## Ionisation energy and band gap of films with (110) faces: calculated values

In the table, calculated values of the ionisation energy and band gap are given for 10 films with (110) faces. The calculations were performed with the unnamed code at the r2SCAN+D4 level.

\begin{tabular}{lrrrr}
\hline
crystal & crystal structure & film & ionisation energy (eV) & band gap (eV) \\
\hline
GaSb(110) & zinc blende & 6.6 Å & 4.770 & 0.2 \\
MgO(110) & rock salt & 6.0 Å & 4.896 & 2.6 \\
Cs5I2Cl3(110) & – & 14 Å, I at the surface & 5.307 & 3.8 \\
ZnTe(110) & zinc blende & 10.9 Å & 5.394 & 2.2 \\
CdTe(110) & zinc blende & 9.4 Å & 5.550 & 1.9 \\
CsCl(110) & – & 14 Å, Cl at the surface & 5.665 & 5.2 \\
BeTe(110) & zinc blende & 5.9 Å & 5.677 & 1.6 \\
BP(110) & zinc blende & 9.6 Å & 5.770 & 0.7 \\
AgGaS2(110) & I-42d & 10.0 Å & 6.215 & 2.1 \\
MgF2(110) & rutile & 13.1 Å & 9.374 & 7.0 \\
\hline
\end{tabular}

No clear relation between the band gap and the ionisation energy is apparent in this table.